Calculated with r2SCAN+D3(BJ)-ATM in the unnamed code: mean nearest-neighbour distance, minimum direct gap and formation energy for 10 crystals that contain vanadium. The mean atomic mass is fixed by the formula and is not a result of the runs.

```
crystal	mean nearest-neighbour distance (Å)	mean atomic mass (u)	minimum direct gap (eV)	formation energy (eV/atom)
V2O5 (P-1)	1.6633	26	2.3	-2.435
V2O5 (Pmmn)	1.6857	26	2.4	-2.464
YV2AlO8 (I-4)	1.7925	29	2.5	-2.885
V2O5 (C2/m)	1.7935	26	1.8	-2.299
YV2GaO8 (I-4)	1.7971	32	2.3	-2.678
BiVO4 (I4_1/amd)	1.8225	54	2.8	-2.127
BiVO4 (I4_1/a)	1.8390	54	2.5	-2.136
V2Pd3S8 (P-3m1)	2.1801	52	1.5	-0.737
VCu3S4 (P-43m)	2.2325	46	1.5	-0.754
Mg2VGaP4 (I-4)	2.3406	37	0.7	-0.417
```

Of all entries, Mg2VGaP4 has the highest formation energy, -0.417 eV/atom, and YV2AlO8 the lowest formation energy, -2.885 eV/atom. A higher formation energy generally goes with a larger mean nearest-neighbour distance here, though not in every case. One exception: the formation energy of V2O5 (P-1) is higher than that of YV2AlO8, -2.435 eV/atom against -2.885 eV/atom, yet its mean nearest-neighbour distance, 1.6633 Å, is smaller than 1.7925 Å.